Computed band gap, ionisation energy and electron affinity of films with (110) faces

For 6 films with (110) faces we calculated the band gap, ionisation energy and electron affinity with PBE+D3(BJ) in Quantum ESPRESSO 7.5, and the results are gathered in the table below. Structure relaxation was done separately with PBEsol before the calculations shown here.

```
crystal,crystal structure,film,band gap (eV),ionisation energy (eV),electron affinity (eV)
CdSe(110),zinc blende,6.4 Å,1.5,5.56,4.07
RbH(110),rock salt,8.4 Å,2.2,3.15,0.93
SrCaSbI(110),P4/mmm,16.5 Å,0.2,3.41,3.17
CsI(110),rock salt,5.4 Å,3.8,5.37,1.55
BAs(110),zinc blende,10.1 Å,0.4,5.14,4.75
BaS(110),rock salt,11.2 Å,1.6,3.71,2.07
```

On the whole, the electron affinity runs against the band gap: where the band gap is larger, the electron affinity tends to be smaller. CdSe(110) and SrCaSbI(110) break the pattern: CdSe(110) has the larger band gap of the two (1.5 eV versus 0.2 eV), and still its electron affinity (4.07 eV) is larger than that of SrCaSbI(110) (3.17 eV). The largest band gap in the table belongs to CsI(110) (3.8 eV), and the smallest to SrCaSbI(110) (0.2 eV).